### Band gaps for a set of crystals that contain zinc

The table below lists the band gaps of 11 crystals that contain zinc, as calculated with PBE+D3(BJ) in GPAW. All structures used here had been relaxed beforehand, with PBEsol. The mean atomic mass is included for reference. It is fixed by the formula and does not come from the calculations.

| crystal | structure | band gap (eV) | mean atomic mass (u) |
|---|---|---|---|
| MgZnHgTe3 | P3m1 | 0.6 | 112.2 |
| ZnGa2O4 | spinel | 2.6 | 38.4 |
| MgZnO2 | P-4m2 | 2.0 | 30.4 |
| MgZnO2 | R-3m | 2.7 | 30.4 |
| ZnSnN2 | Pna2_1 | 0.2 | 53.0 |
| Zn3Cu3P4 | P-43m | 0.0 | 51.1 |
| ZnCdSe2 | R3m | 0.7 | 83.9 |
| ZnBeHg2 | P2_1 | 0.0 | 118.9 |
| Zn3Se2S | P3m1 | 1.4 | 64.4 |
| ZnAl2O4 | spinel | 4.0 | 26.2 |
| Zn2Cd2Hg2Se3S3 | Pm | 0.3 | 90.8 |

For the 4 crystals that contain oxygen, the band gap averages 2.8 eV. The remaining crystals average 0.5 eV. As a rule, though not without exceptions, the mean atomic mass is lower for those crystals whose band gap is larger. If MgZnHgTe3 is compared with Zn3Cu3P4, the tendency is seen to be reversed. The band gap of MgZnHgTe3 (0.6 eV) is larger than that of Zn3Cu3P4 (0.0 eV), whereas its mean atomic mass (112.2 u) is higher than that of Zn3Cu3P4 (51.1 u).